## Table of density, minimum direct gap and formation energy for crystals of space group Pm

The table below covers 9 crystals of space group Pm. Its columns give the density, minimum direct gap and formation energy. None of these values was measured. They come from LDA calculations in VASP.

| crystal | density (g/cm³) | minimum direct gap (eV) | formation energy (eV/atom) |
|---|---|---|---|
| Al2InBAs4 | 4.7 | 0.515 | -0.15 |
| Al2In2As3P | 4.6 | 0.800 | -0.35 |
| RbKH4N2 | 2.6 | 2.159 | -0.54 |
| Si5SnN8 | 3.9 | 3.132 | -1.13 |
| HfSi5N8 | 4.5 | 3.031 | -1.41 |
| BaSrTe2O6 | 5.8 | 1.902 | -2.24 |
| BaCaTi2O6 | 5.2 | 2.156 | -3.52 |
| BaCaZr2O6 | 5.4 | 3.355 | -3.63 |
| BaCaHf2O6 | 7.6 | 3.674 | -3.73 |

Compare the minimum direct gap with the formation energy. On the whole, a larger minimum direct gap comes with a lower formation energy. Take Si5SnN8 and BaCaTi2O6. The minimum direct gap of Si5SnN8 is larger, 3.132 eV against 2.156 eV. But its formation energy is higher, -1.13 eV/atom against -3.52 eV/atom. RbKH4N2 and BaCaTi2O6 have nearly the same minimum direct gap, 2.159 eV and 2.156 eV. Their formation energy differs clearly: -0.54 eV/atom against -3.52 eV/atom.